Using VASP with r2SCAN, the outward shift of the neighbours and density of states near the Fermi level were calculated for 9 nitrogen vacancies in crystals that contain nitrogen, and the results are collected in the table below.

```
crystal    crystal structure                                               defect  mean outward shift of neighbours (Å)  DOS within 0.4 eV of the Fermi level (states/eV per atom)
HfTi3C2N2               Pmmm  N vacancy (next to 2 Hf and 4 Ti), cell of 31 atoms                                  0.08                                                      0.275
ScN                rock salt                          N vacancy, cell of 31 atoms                                  0.07                                                      0.099
Al2InPN2                P3m1  N vacancy (next to 3 Al and 1 In), cell of 23 atoms                                  0.07                                                      0.144
Hf3CN2                 P-3m1                          N vacancy, cell of 23 atoms                                  0.03                                                      0.264
NbN                  WC type                          N vacancy, cell of 35 atoms                                  0.01                                                      0.223
MoN                 P6_3/mmc                          N vacancy, cell of 31 atoms                                 −0.01                                                      0.412
ZrHf3N4                Pm-3m  N vacancy (next to 4 Hf and 2 Zr), cell of 31 atoms                                 −0.02                                                      0.307
TaW2N3                   R32                          N vacancy, cell of 23 atoms                                 −0.02                                                      0.335
Ti4MoN5                 C2/m  N vacancy (next to 2 Mo and 4 Ti), cell of 29 atoms                                 −0.06                                                      0.379
```

Crystals with a larger outward shift of the neighbours mostly have a lower density of states near the Fermi level, although this is a tendency and not a strict rule. The N vacancy in HfTi3C2N2 and the N vacancy in NbN go against this tendency. The N vacancy in HfTi3C2N2 has the larger outward shift of the neighbours of the two (0.08 Å against 0.01 Å), but its density of states near the Fermi level (0.275 states/eV per atom) is higher than that of the N vacancy in NbN (0.223 states/eV per atom).